# Crystals of space group C2/m: density and mean nearest-neighbour distance

For 9 crystals of space group C2/m, this entry gives density and mean nearest-neighbour distance as obtained from MACE-MPA-0 calculations in MACE 0.3.16. Only the formula is needed for the mean atomic mass, which is therefore not a result of the calculations.

| crystal | density (g/cm³) | mean atomic mass (u) | mean nearest-neighbour distance (Å) |
|---|---|---|---|
| Ta5Ag3 | 14.4 | 153.55 | 2.734 |
| Ta4NbMo | 14.3 | 152.11 | 2.787 |
| NbSb2 | 8.2 | 112.14 | 2.864 |
| BaScGa8 | 5.9 | 74.01 | 2.692 |
| NaLi2Bi3S6 | 5.2 | 71.35 | 2.754 |
| CoNi2Pd | 9.6 | 70.68 | 2.518 |
| KHf2RuO6 | 6.6 | 59.31 | 2.060 |
| Al2Ga3Fe5 | 7.1 | 54.24 | 2.587 |
| Li2CdSiO4 | 4.5 | 27.30 | 1.921 |

NbSb2 shows the largest mean nearest-neighbour distance in the table (2.864 Å), while Li2CdSiO4 shows the smallest (1.921 Å). Crystals with a higher mean atomic mass tend to have a larger mean nearest-neighbour distance as well. Ta5Ag3 runs against this tendency: its mean atomic mass of 153.55 u is higher than that of NbSb2 (112.14 u), yet its mean nearest-neighbour distance, 2.734 Å, is smaller than the 2.864 Å of NbSb2.